This table reports calculated formation energy, volume per atom, band gap and density for 8 crystals of space group R3m that contain sulfur. The calculations were made with LAK in VASP 6.6.1.

| crystal | formation energy (eV/atom) | volume per atom (Å³) | band gap (eV) | density (g/cm³) |
|---|---|---|---|---|
| KLaTeS | -1.95 | 34.58 | 2.1 | 4.1 |
| KScTeS | -1.67 | 28.14 | 1.2 | 3.6 |
| LiAlS2 | -1.36 | 19.87 | 2.4 | 2.0 |
| AlCuS2 | -0.91 | 19.21 | 0.3 | 3.3 |
| CsS3F | -0.71 | 35.70 | 2.1 | 2.3 |
| RbS3Br | -0.46 | 33.71 | 2.0 | 2.6 |
| CuSiAsS | -0.39 | 19.86 | 0.6 | 4.2 |
| VWCS | -0.31 | 12.81 | 0.0 | 9.0 |

Among these crystals, the band gap reaches its maximum of 2.4 eV for LiAlS2 and its minimum of 0.0 eV for VWCS. As a tendency, the volume per atom and the band gap rise together: the crystals whose volume per atom is larger are mostly those whose band gap is larger. Compared with LiAlS2, RbS3Br has a larger volume per atom, 33.71 Å³ against 19.87 Å³. Its band gap, however, is smaller: 2.0 eV for RbS3Br and 2.4 eV for LiAlS2.